The table lists the Fermi velocity, density, density of states near the Fermi level and volume per atom of 6 crystals that contain zirconium. All values were calculated with MS-B86bl in VASP.

<table>
<tr><th>crystal</th><th>mean Fermi velocity (×10⁵ m/s)</th><th>density (g/cm³)</th><th>DOS within 0.2 eV of the Fermi level (states/eV per atom)</th><th>volume per atom (Å³)</th></tr>
<tr><td>Zr2AlN (R-3m)</td><td>4.77</td><td>5.614</td><td>0.4</td><td>16.524</td></tr>
<tr><td>ZrCo (CsCl type)</td><td>5.26</td><td>7.585</td><td>0.6</td><td>16.437</td></tr>
<tr><td>MgZr3 (I4/mmm)</td><td>2.47</td><td>5.491</td><td>0.8</td><td>22.527</td></tr>
<tr><td>Zr3In (I4/mmm)</td><td>3.13</td><td>7.186</td><td>0.9</td><td>22.442</td></tr>
<tr><td>Zr3Sn (I4/mmm)</td><td>3.28</td><td>7.257</td><td>1.0</td><td>22.447</td></tr>
<tr><td>Zr3Ag (I4/mmm)</td><td>2.82</td><td>7.468</td><td>1.2</td><td>21.208</td></tr>
</table>

The Fermi velocity of ZrCo is the highest in this set, at 5.26 ×10⁵ m/s. At the other end, MgZr3 has a Fermi velocity of 2.47 ×10⁵ m/s. The Fermi velocity generally decreases with increasing volume per atom. This holds for most, though not necessarily all, of the crystals. Zr3Sn and Zr3Ag run against this trend. Zr3Sn has the larger volume per atom (22.447 Å³ against 21.208 Å³). Yet its Fermi velocity is higher, at 3.28 ×10⁵ m/s against 2.82 ×10⁵ m/s.